## Crystals of space group P4/mmm: longitudinal speed of sound, density and Debye temperature

The following table contains the longitudinal speed of sound, density and Debye temperature of 12 crystals of space group P4/mmm. All values are calculated, using r2SCAN in the unnamed plane-wave code.

| crystal | longitudinal speed of sound (km/s) | density (g/cm³) | elastic Debye temperature (K) |
|---|---|---|---|
| Sc2AlN3 | 10.418 | 4.194 | 968.5 |
| Ti3NbN4 | 9.420 | 6.176 | 841.0 |
| V2SiC | 8.068 | 5.061 | 646.8 |
| KLaZr2O6 | 7.323 | 5.373 | 559.4 |
| BaCaHf2O6 | 6.369 | 7.431 | 494.2 |
| CaHf2PbO6 | 5.962 | 8.394 | 455.3 |
| GaPd5P | 5.168 | 10.175 | 352.7 |
| TiAgIr2 | 5.117 | 15.071 | 369.7 |
| Ta2PtW | 4.519 | 18.434 | 285.8 |
| Sn2AsP | 4.519 | 6.303 | 290.3 |
| AgIr2W | 4.466 | 18.239 | 312.7 |
| Pb2SeS | 3.484 | 7.747 | 214.3 |

Ta2PtW shows the highest density, 18.434 g/cm³, whereas Sc2AlN3 shows the lowest, 4.194 g/cm³. Crystals with a higher density tend to have a lower longitudinal speed of sound. The tendency does not hold for CaHf2PbO6 and Sn2AsP. Although the density of CaHf2PbO6 is higher (8.394 g/cm³, compared with 6.303 g/cm³), its longitudinal speed of sound of 5.962 km/s is higher than the 4.519 km/s of Sn2AsP.